**Band gap and maximum atomic spin moment of crystals that contain bromine**

The band gap and maximum atomic spin moment shown for the following 9 crystals that contain bromine were obtained by calculation, with LDA (VWN) as the method and FLEUR as the code. Before these calculations, all structures were relaxed with rev-vdW-DF2. Unlike the other columns, the mean atomic mass is taken from the formula, not calculated.

| crystal | mean atomic mass (u) | band gap (eV) | max. spin moment of an atom (μB) |
|---|---|---|---|
| MnBr2 (C2/m) | 71.58 | 1.33 | 4.370 |
| CrBr3 (R-3) | 72.93 | 1.13 | 2.811 |
| MnZnBr4 (P2/m) | 73.32 | 1.11 | 4.405 |
| MnBr2 (CdI2 type) | 71.58 | 1.11 | 4.473 |
| MnBr2 (R-3m) | 71.58 | 1.05 | 4.477 |
| NiSnBr6 (R3) | 82.10 | 0.81 | 1.324 |
| NiBr2 (R-3m) | 72.83 | 0.23 | 1.338 |
| NiBr2 (CdI2 type) | 72.83 | 0.21 | 1.340 |
| FeBr2 (CdI2 type) | 71.88 | 0.00 | 3.451 |

At 4.477 μB, the maximum atomic spin moment of MnBr2 (R-3m) is the largest in the set. At the other end is NiSnBr6, with 1.324 μB. As a rule, the maximum atomic spin moment is smaller where the mean atomic mass is higher, though the trend is not strict.

For MnZnBr4 and NiBr2 (R-3m), the relation is reversed. The mean atomic mass of MnZnBr4 is higher (73.32 u against 72.83 u), but its maximum atomic spin moment is larger (4.405 μB against 1.338 μB). Compare CrBr3 (mean atomic mass 72.93 u, maximum atomic spin moment 2.811 μB) with NiBr2 (R-3m) (mean atomic mass 72.83 u, maximum atomic spin moment 1.338 μB): the first property is nearly equal, the second is not. On average, the maximum atomic spin moment is 1.334 μB for the 3 crystals that contain nickel, and 3.998 μB for the rest.